# Formation energy and band gap of crystals of space group I-42d

VASP calculations at the SCAN level gave the formation energy and band gap of 10 crystals of space group I-42d shown in the table. Unlike the other columns, the mean atomic mass is not calculated but taken from the formula.

| crystal | formation energy (eV/atom) | mean atomic mass (u) | band gap (eV) |
|---|---|---|---|
| CaSiN2 | −1.48 | 24.0 | 4.500 |
| BeSiN2 | −1.46 | 16.3 | 4.210 |
| MgSiN2 | −1.40 | 20.1 | 4.027 |
| NaGaTe2 | −0.65 | 87.0 | 1.789 |
| AlAgSe2 | −0.71 | 73.2 | 1.706 |
| AlAgTe2 | −0.39 | 97.5 | 1.491 |
| CdSiAs2 | −0.17 | 72.6 | 1.018 |
| GaAgTe2 | −0.27 | 108.2 | 0.469 |
| CdGeAs2 | −0.12 | 83.7 | 0.000 |
| SiSnAs2 | 0.13 | 74.2 | 0.000 |

The band gap does not change monotonically along BeSiN2 4.210 eV, MgSiN2 4.027 eV, CaSiN2 4.500 eV, although only one element is replaced by the members of its group. The band gap and the formation energy tend to change in opposite directions: crystals with a larger band gap mostly have a lower formation energy. One exception is NaGaTe2. Its band gap is larger than that of AlAgSe2 (1.789 eV against 1.706 eV), but its formation energy, −0.65 eV/atom, is higher than that of AlAgSe2, −0.71 eV/atom. Averaged over the 3 crystals that contain nitrogen, the band gap is 4.246 eV, compared with 0.925 eV for the remaining crystals.